## Table of ionisation energy and band gap for films with (11-20) faces

Calculated values of ionisation energy and band gap are given for 7 films with (11-20) faces. All calculations were carried out in GPAW at the revPBE level. Prior to these calculations, the structures had been relaxed using LDA.

| crystal | crystal structure | film | ionisation energy (eV) | band gap (eV) |
|---|---|---|---|---|
| LiTaO3(11-20) | R3c | 10.2 Å | 6.77 | 3.4 |
| CdHgSeS(11-20) | P3m1 | 8.4 Å | 5.59 | 1.4 |
| ZnCdSe2(11-20) | R3m | 6.1 Å | 5.49 | 1.9 |
| BeGeAs2(11-20) | R3m | 3.8 Å | 5.13 | 1.0 |
| Al2BiAs(11-20) | R3m | 4.2 Å | 5.00 | 1.6 |
| AlGaPN(11-20) | P3m1 | 8.6 Å | 4.81 | 1.4 |
| Si3GeSnC3(11-20) | P3m1 | 6.7 Å | 4.35 | 0.4 |

- The band gaps roughly follow the ionisation energies, with the larger band gaps found mostly among the crystals of higher ionisation energy.
- A counterexample is CdHgSeS(11-20), whose ionisation energy (5.59 eV) is higher than that of Al2BiAs(11-20) (5.00 eV) but whose band gap (1.4 eV) is smaller than the value for Al2BiAs(11-20) (1.6 eV).
- The band gaps range from 0.4 eV for Si3GeSnC3(11-20) to 3.4 eV for LiTaO3(11-20).